Calculated values of minimum optical phonon frequency, maximum zone-centre phonon frequency without LO shift, elastic constant C12 and Young's modulus are given below for 16 crystals of space group P-6m2. All calculations were performed with PBE in CP2K 2026.2.

```
crystal     min. optical phonon at Γ (cm⁻¹)  max. phonon at Γ, no LO shift (cm⁻¹)  C12 (GPa)  Young's modulus (GPa)
KSn2AsBr2                                43                                 155.2      21.30                   32.0
Y2Te2S                                   39                                 320.6      54.79                   43.0
Y2Te2O                                   25                                 296.0      51.17                   55.5
Y4As2Se3                                -28                                 236.4      53.48                   57.1
BaCaZn2Ge2                               61                                 198.5      30.36                   70.0
BaCaO2                                  115                                 454.7      67.68                   74.3
LaScIn2O6                              -216                                 598.2     152.30                   74.9
Ca3Se2S                                  70                                 284.9      30.31                   75.9
SrCaO2                                  137                                 481.5      66.46                  116.5
LuGaIn2O6                                32                                 646.2     145.71                  145.2
Ti2BrN                                  143                                 392.3      71.77                  191.8
ZrHfN2                                  146                                 631.7     145.32                  377.4
W2MoN3                                   80                                 488.9     189.93                  384.1
PtRu5                                    70                                 258.4     187.06                  399.0
HfMoN2                                  148                                 515.0     169.20                  447.6
NbMoN2                                  178                                 555.9     171.38                  474.1
```

Where the Young's modulus is higher, the elastic constant C12 is usually higher too. One exception is given by Ca3Se2S and Y2Te2S, with values of Young's modulus of 75.9 GPa and 43.0 GPa and values of elastic constant C12 of 30.31 GPa and 54.79 GPa. Here the crystal with the higher Young's modulus, Ca3Se2S, has the lower elastic constant C12.

In the phonon table, negative frequencies are used to denote imaginary modes. Their presence indicates that the structure is not stable in this form.